The table lists the band gap and maximum zone-centre phonon frequency without LO shift of 7 crystals that contain arsenic, as calculated with RPBE+D3 in VASP.

```
crystal             band gap (eV)  max. phonon at Γ, no LO shift (cm⁻¹)
AlAs (wurtzite)             1.781                                   361
B2SbAs (P-4m2)              0.858                                   664
Al2SbAs (P-4m2)             0.787                                   357
Al4SbAs3 (P3m1)             0.665                                   375
GaAs (zinc blende)          0.381                                   257
Ga2SbAs (P-4m2)             0.000                                   228
In2SbAs (P-4m2)             0.000                                   189
```

The maximum zone-centre phonon frequency without LO shift is nearly the same for AlAs (361 cm⁻¹) and Al2SbAs (357 cm⁻¹), but the band gap differs clearly: 1.781 eV against 0.787 eV. A tendency is seen for the band gap to rise with the maximum zone-centre phonon frequency without LO shift: a higher maximum zone-centre phonon frequency without LO shift mostly goes with a larger band gap. An exception is found in B2SbAs and AlAs: the maximum zone-centre phonon frequency without LO shift of B2SbAs is higher (664 cm⁻¹ against 361 cm⁻¹), yet its band gap is smaller (0.858 eV against 1.781 eV). A mean band gap of 1.078 eV is found for the 3 crystals that contain aluminium, compared with 0.310 eV for the rest.